This table reports calculated defect formation energy, outward shift of the neighbours and maximum shift of a host atom for 11 point defects in crystals that contain arsenic. The calculations used PBEsol in VASP 6.6.1.

\begin{tabular}{lrrrrr}
\hline
crystal & crystal structure & defect & defect formation energy (eV) & mean outward shift of neighbours (Å) & max. shift of a host atom (Å) \\
\hline
GaInAsP & P3m1 & Ga-on-In antisite, cell of 36 atoms & -0.464 & -0.1 & 0.154 \\
In4Sb2AsP & P3m1 & Sb-on-As antisite, −0.75\% biaxial strain in the (0001) plane, cell of 32 atoms & 0.355 & 0.1 & 0.122 \\
LiCoAs & P4/nmm & Co vacancy, cell of 23 atoms & 1.021 & -0.1 & 0.180 \\
Mn2Cu2SbAs & P4mm & As vacancy, cell of 23 atoms & 1.026 & -0.3 & 1.980 \\
Ga2In2As3P & R3m & As-on-In antisite (next to 4 As), cell of 32 atoms & 1.452 & 0.0 & 0.041 \\
NaSrAs & P-62m & Na vacancy, cell of 26 atoms & 1.625 & 0.0 & 0.171 \\
AlIn2Sb2As & P3m1 & In-on-Sb antisite (next to 3 Al and 1 In), cell of 24 atoms & 1.672 & 0.0 & 0.096 \\
ZnGeAs2 & I-42d & Zn vacancy, cell of 31 atoms & 1.930 & -0.3 & 0.305 \\
AlGaSbAs & P3m1 & Al-on-As antisite, cell of 36 atoms & 2.188 & 0.0 & 0.055 \\
TaAs2 & C2/m & Ta vacancy, cell of 35 atoms & 2.417 & 0.0 & 0.102 \\
GaInAs2 & Cm & As vacancy (site 2 of 6), cell of 23 atoms & 2.424 & -0.2 & 1.087 \\
\hline
\end{tabular}

A larger outward shift of the neighbours generally goes with a smaller maximum shift of a host atom in this set. The tendency does not hold for the Sb-on-As antisite in In4Sb2AsP relative to the As-on-In antisite in Ga2In2As3P: with 0.1 Å against 0.0 Å, the Sb-on-As antisite in In4Sb2AsP has the larger outward shift of the neighbours, but its maximum shift of a host atom of 0.122 Å is larger than that of the As-on-In antisite in Ga2In2As3P, 0.041 Å. The maximum shift of a host atom of the As vacancy in Mn2Cu2SbAs, 1.980 Å, is the largest maximum shift of a host atom in the set. At the other end lies the As-on-In antisite in Ga2In2As3P, with 0.041 Å. Defect energies are for neutral defects, with atoms exchanged against the pure elements.